Crystals that contain arsenic, with Debye temperature, elastic constant C11 and maximum zone-centre phonon frequency without LO shift

The table lists Debye temperature, elastic constant C11 and maximum zone-centre phonon frequency without LO shift for 11 crystals that contain arsenic. All values were calculated with PBEsol in the unnamed plane-wave code.

<table>
<tr><th>crystal</th><th>elastic Debye temperature (K)</th><th>C11 (GPa)</th><th>max. phonon at Γ, no LO shift (cm⁻¹)</th></tr>
<tr><td>Zr2AsN (P4/mmm)</td><td>470.58</td><td>280.91</td><td>358</td></tr>
<tr><td>Al5GaAs3N3 (P3m1)</td><td>437.50</td><td>156.07</td><td>705</td></tr>
<tr><td>Li5HfAs2N (P4/mmm)</td><td>435.66</td><td>134.56</td><td>614</td></tr>
<tr><td>AlGaSbAs (P3m1)</td><td>294.98</td><td>106.12</td><td>356</td></tr>
<tr><td>GaIn2As3 (P3m1)</td><td>259.40</td><td>102.27</td><td>247</td></tr>
<tr><td>AlGaIn4As6 (P3m1)</td><td>260.90</td><td>99.56</td><td>349</td></tr>
<tr><td>Ga3InSb2As2 (P3m1)</td><td>260.08</td><td>98.93</td><td>246</td></tr>
<tr><td>ZnInAsSe (R3m)</td><td>246.75</td><td>97.61</td><td>230</td></tr>
<tr><td>In6SbAs4P (P3m1)</td><td>229.55</td><td>88.29</td><td>299</td></tr>
<tr><td>In4SbAsP2 (I-42m)</td><td>245.44</td><td>80.11</td><td>299</td></tr>
<tr><td>In5Sb4As (R3m)</td><td>199.17</td><td>76.58</td><td>203</td></tr>
</table>

Of all entries, Zr2AsN has the highest elastic constant C11 (280.91 GPa) and In5Sb4As the lowest (76.58 GPa). A higher Debye temperature mostly goes with a higher elastic constant C11 here. Against this trend, the elastic constant C11 of AlGaIn4As6 (99.56 GPa) is lower than that of GaIn2As3 (102.27 GPa), even though the Debye temperature of AlGaIn4As6 (260.90 K) is higher than that of GaIn2As3 (259.40 K). The mean elastic constant C11 is 190.51 GPa for the 3 crystals that contain nitrogen and 93.68 GPa for all others.